**Results for films that contain platinum: mean nearest-neighbour distance, density of states near the Fermi level and work function**

The table gives mean nearest-neighbour distance, density of states near the Fermi level and work function of 10 films that contain platinum. These are calculated values, obtained with PBE in VASP.

| crystal | crystal structure | film | mean nearest-neighbour distance (Å) | DOS within 0.2 eV of the Fermi level (states/eV per atom) | work function (eV) |
|---|---|---|---|---|---|
| PdPt(100) | C2/m | 9.1 Å | 2.764 | 2.2 | 5.5 |
| Ca2ZnPt(010) | Amm2 | 8.4 Å | 2.735 | 0.5 | 3.0 |
| TiPtSi2(010) | – | 9 Å, Si at the surface | 2.421 | 0.6 | 4.8 |
| Fe2Ni2Pt(100) | – | 7 Å, Pt at the surface | 2.474 | 1.1 | 4.9 |
| Cu4Pt(001) | Immm | 13.2 Å | 2.544 | 0.4 | 4.3 |
| PdPtSn2(010) | – | 8 Å, Pt at the surface | 2.674 | 0.5 | 4.4 |
| NiPt(10-10) | R-3m | 5.5 Å | 2.535 | 1.6 | 5.1 |
| Pd2Pt(001) | I4/mmm | 17.8 Å | 2.778 | 2.1 | 5.0 |
| Ni3Pd2PtSi3(010) | Amm2 | 10.6 Å | 2.355 | 0.4 | 4.7 |
| VPt4Mo(100) | C2/m | 8.4 Å | 2.696 | 1.2 | 5.3 |

The work function ranges from 3.0 eV for Ca2ZnPt(010) to 5.5 eV for PdPt(100). The trend is positive. Crystals whose density of states near the Fermi level is higher usually show a larger work function. Ca2ZnPt(010) and Ni3Pd2PtSi3(010) do not fit. With 0.5 states/eV per atom against 0.4 states/eV per atom, Ca2ZnPt(010) has the higher density of states near the Fermi level. Its work function, 3.0 eV, is nonetheless smaller than that of Ni3Pd2PtSi3(010), 4.7 eV.